Crystals of space group P312 that contain tungsten: density, lattice parameter c and volume per atom

For 6 crystals of space group P312 that contain tungsten, density, lattice parameter c and volume per atom were calculated with PET-OMAD-S, using UPET. The table gives the results.

\begin{tabular}{lrrr}
\hline
crystal & density (g/cm³) & c (Å) & volume per atom (Å³) \\
\hline
TiAl10W & 4.50 & 8.9268 & 15.414 \\
Al10WMo & 5.03 & 8.8345 & 15.123 \\
TaAl7Rh3W & 8.06 & 8.6845 & 14.799 \\
NbAl7Rh3W & 7.24 & 8.6530 & 14.791 \\
TiAl7Rh3W & 6.90 & 8.6419 & 14.627 \\
Al7Rh3WMo & 7.44 & 8.4817 & 14.466 \\
\hline
\end{tabular}

Of all entries, TiAl10W shows the largest lattice parameter c (8.9268 Å) and Al7Rh3WMo the smallest (8.4817 Å). Sorted by volume per atom, the crystals stand in exactly the same order as sorted by lattice parameter c. Such calculations leave open whether all of these crystals can be made. Some of them exist only on paper.